## Results for crystals of space group Pm: maximum zone-centre phonon frequency without LO shift, mean nearest-neighbour distance and Young's modulus

Calculations with PET-MAD-S 1.6 in UPET gave the maximum zone-centre phonon frequency without LO shift, mean nearest-neighbour distance and Young's modulus listed here for 9 crystals of space group Pm.

| crystal | max. phonon at Γ, no LO shift (cm⁻¹) | mean nearest-neighbour distance (Å) | Young's modulus (GPa) |
|---|---|---|---|
| In3Ag3PbSb | 168 | 2.83 | 35 |
| Mg3Zn5Te8 | 286 | 2.67 | 48 |
| Mg2ZnCdSe4 | 296 | 2.53 | 50 |
| Sc2Br3Cl3 | 334 | 2.58 | 22 |
| TiPt3Si4 | 395 | 2.47 | 165 |
| ZrHf2TiSi4 | 418 | 2.54 | 224 |
| ZrSi3Ge4 | 517 | 2.45 | 91 |
| Zr3TiN2 | 532 | 2.20 | 216 |
| Ge5SnN8 | 935 | 1.85 | 176 |

At the top of the range in Young's modulus stood ZrHf2TiSi4 with 224 GPa, and at the bottom Sc2Br3Cl3 with 22 GPa. Where the maximum zone-centre phonon frequency without LO shift was higher, the Young's modulus was usually higher too. This did not hold for Sc2Br3Cl3 and Mg3Zn5Te8. Sc2Br3Cl3 had a higher maximum zone-centre phonon frequency without LO shift (334 cm⁻¹, against 286 cm⁻¹ for Mg3Zn5Te8), and yet its Young's modulus was lower: 22 GPa against 48 GPa. A further exception appeared when Ge5SnN8 was compared with ZrHf2TiSi4. Despite the higher maximum zone-centre phonon frequency without LO shift of Ge5SnN8 (935 cm⁻¹, against 418 cm⁻¹ for ZrHf2TiSi4), the Young's modulus of Ge5SnN8 came out lower: 176 GPa for Ge5SnN8 and 224 GPa for ZrHf2TiSi4. Taken as a group, the 3 crystals that contain titanium averaged 202 GPa in Young's modulus, the remaining ones 70 GPa.